The following table gives the band gap and mean nearest-neighbour distance of 14 crystals of space group R-3m, as calculated in VASP with TM. No calculation was needed for the mean atomic mass, since it follows from the formula.

```
crystal,band gap (eV),mean nearest-neighbour distance (Å),mean atomic mass (u)
Ir,0.0,2.70,192.22
CeSnO4,1.7,2.24,53.80
CrB3,0.0,1.82,21.11
MgZrN2,1.1,2.24,35.89
Sc2AsTe,0.0,2.76,73.11
NbAgN2,0.7,2.09,57.20
MgTiN2,0.4,2.11,25.05
LuSiO,0.6,2.26,73.02
Cu,0.0,2.51,63.55
MgHfN2,1.2,2.21,57.70
Sc2AsSe,0.0,2.70,60.95
MgCN2,3.8,1.47,16.08
SrReF6,1.9,2.06,48.48
Hf3C2,0.0,2.25,111.90
```

In most cases, a larger mean nearest-neighbour distance goes together with a higher mean atomic mass. One exception: Sc2AsSe has a larger mean nearest-neighbour distance than Hf3C2 (2.70 Å against 2.25 Å), while the mean atomic mass of Sc2AsSe is lower (60.95 u against 111.90 u).

Although MgZrN2 and Hf3C2 share almost the same mean nearest-neighbour distance (2.24 Å against 2.25 Å), the mean atomic mass of MgZrN2 is 35.89 u and that of Hf3C2 is 111.90 u. At the upper end of the mean nearest-neighbour distance values is Sc2AsTe, with 2.76 Å. At the lower end is MgCN2, with 1.47 Å. The series MgTiN2 2.11 Å, MgZrN2 2.24 Å, MgHfN2 2.21 Å replaces one element by the next one down its group. The mean nearest-neighbour distance does not change in a single direction along it.